For 8 sheets that contain zirconium, the minimum direct gap and ionisation energy were calculated with r2SCAN+rVV10 using VASP 6.6.1. The results are given in the table below. The geometries used here were taken from earlier relaxations with PBE+D3(BJ).

| crystal | form | minimum direct gap (eV) | ionisation energy (eV) |
|---|---|---|---|
| ZrHf3Se8 | 2 layers | 0.7 | 5.81 |
| ZrHfSe4 | single layer | 0.7 | 5.84 |
| ZrSe2 | single layer | 1.4 | 5.87 |
| ZrSeS | 4 layers | 0.9 | 6.23 |
| Zr3Se2S4 | 2 layers | 1.1 | 6.26 |
| ZrHf4S10 | 2 layers | 1.5 | 6.67 |
| ZrHfN2Cl2 | 2 layers | 2.6 | 6.84 |
| ZrSnS4 | 3 layers | 1.2 | 6.86 |

Among these crystals, the ionisation energy reached its maximum of 6.86 eV for ZrSnS4 and its minimum of 5.81 eV for ZrHf3Se8. Crystals with a larger minimum direct gap generally had a higher ionisation energy, although the trend was not strict. The trend was broken by ZrSe2 and Zr3Se2S4: although the minimum direct gap was larger for ZrSe2 (1.4 eV) than for Zr3Se2S4 (1.1 eV), the ionisation energy of ZrSe2 was lower, at 5.87 eV against 6.26 eV. The mean ionisation energy was 6.00 eV among the 5 crystals that contain selenium and 6.79 eV among those that did not.